We calculate the band gaps of 9 crystals of three elements with HSE06, running VASP, and collect the results in this table. We take the crystal structures from relaxations carried out with r2SCAN. The mean atomic mass does not come from the calculations. It follows directly from the formula.

\begin{tabular}{lrrr}
\hline
crystal & structure & band gap (eV) & mean atomic mass (u) \\
\hline
Si2PN3 & P2\_1 & 3.133 & 21.5 \\
Mg5Se4S & Immm & 2.688 & 46.9 \\
NaTaN2 & R-3m & 2.202 & 58.0 \\
VPbO3 & P4mm & 2.442 & 61.2 \\
CdHgP4 & F222 & 0.660 & 72.8 \\
ScAuSi & half-Heusler & 0.628 & 90.0 \\
ZrHfSe4 & Pc & 1.390 & 97.6 \\
ScAlN2 & P4/nmm & 1.271 & 25.0 \\
LuYN2 & P-3m1 & 0.985 & 73.0 \\
\hline
\end{tabular}

In most cases, a crystal whose mean atomic mass is higher has a smaller band gap. The tendency does not hold for VPbO3 and ScAlN2. Although VPbO3 has a higher mean atomic mass (61.2 u, against 25.0 u for ScAlN2), its band gap of 2.442 eV is larger than the 1.271 eV of ScAlN2. ZrHfSe4 also breaks the tendency: its mean atomic mass of 97.6 u is higher than the 72.8 u of CdHgP4, yet its band gap of 1.390 eV is larger than the 0.660 eV of CdHgP4. The band gap ranges from 0.628 eV for ScAuSi to 3.133 eV for Si2PN3.